Crystals of space group Pm-3m that contain oxygen: refractive index and lattice parameter a

The refractive index and lattice parameter a shown below were computed for 6 crystals of space group Pm-3m that contain oxygen using PBEsol in the unnamed code.

\begin{tabular}{lrr}
\hline
crystal & long-wavelength refractive index & a (Å) \\
\hline
SrCa3O4 & 1.97 & 4.8713 \\
Sr3PbO4 & 2.47 & 5.1335 \\
Mg3ZnO4 & 1.95 & 4.2287 \\
BaSr3O4 & 2.00 & 5.2304 \\
Ba3SrO4 & 2.05 & 5.4120 \\
Sr3CaO4 & 1.97 & 5.0467 \\
\hline
\end{tabular}

Of all entries, Ba3SrO4 shows the largest lattice parameter a and Mg3ZnO4 the smallest. Crystals with a larger lattice parameter a tend to have a higher refractive index as well. An example of an exception is provided by BaSr3O4 and Sr3PbO4. The lattice parameter a is larger for BaSr3O4 (5.2304 Å) than for Sr3PbO4 (5.1335 Å), but the refractive index is lower for BaSr3O4, at 2.00 against 2.47.